Crystals that contain sulfur: computed density and band gap

The table below covers 9 crystals that contain sulfur. Its columns give the density and band gap. None of these values was measured. They come from r2SCAN calculations in VASP 6.6.1. The mean atomic mass is not a calculated result. It follows from the formula.

| crystal | structure | mean atomic mass (u) | density (g/cm³) | band gap (eV) |
|---|---|---|---|---|
| LaLuS3 | C2/m | 82.01 | 5.51 | 2.243 |
| Mg2TeS | R3m | 52.07 | 3.11 | 2.070 |
| ZrSF2 | P4/mmm | 40.32 | 3.15 | 1.541 |
| TiSeS | C2 | 52.97 | 3.19 | 1.396 |
| Lu2BeP2S | P-6m2 | 75.49 | 5.31 | 1.216 |
| ZnCdHgS3 | C2 | 79.09 | 6.25 | 1.197 |
| ZnHg2S3 | I-4m2 | 93.79 | 6.56 | 0.464 |
| Ag2S | P2_12_12_1 | 82.60 | 7.51 | 0.000 |
| Hg2SeS | P4/mmm | 128.05 | 9.46 | 0.000 |

Crystals with a higher density tend to have a smaller band gap. Compare LaLuS3 with ZrSF2. The density is 5.51 g/cm³ for LaLuS3 and 3.15 g/cm³ for ZrSF2. By the tendency, you would expect the opposite of what we find: the band gap of LaLuS3 is larger, 2.243 eV against 1.541 eV.